Using LAK in VASP 6.6.1, the band gaps were calculated for 10 crystals that contain oxygen, and these values make up the table below. The geometries were not relaxed as part of these calculations, but had been relaxed beforehand with PBE. While the other values come from the calculations, the mean atomic mass is fixed by the formula of each crystal.

```
crystal              band gap (eV)  mean atomic mass (u)
Al3GaO6 (R3)                  5.64                    25
Y2O3 (Pbcn)                   4.98                    45
ScAlO3 (R3c)                  5.41                    24
GaPO4 (P3_121)                5.05                    27
ScInO3 (R3c)                  3.48                    42
TiIr2RuO8 (Pmmm)              0.00                    55
Ba3HfPb2O9 (P4/mmm)           0.00                    77
SiGeO4 (C222_1)               4.73                    27
NbPb2SbO6 (Amm2)              1.77                    73
Sn3PbO8 (Cmmm)                0.72                    58
```

There is a tendency in the table for a larger band gap to go together with a lower mean atomic mass, even if not every crystal fits it. NbPb2SbO6 does not follow this trend, however: its band gap is larger than that of TiIr2RuO8 (1.77 eV against 0.00 eV), yet its mean atomic mass, 73 u, is higher than the 55 u of TiIr2RuO8. If the table is split into the 3 crystals that contain lead and the others, the mean band gap is 0.83 eV for the first group and 4.18 eV for the second.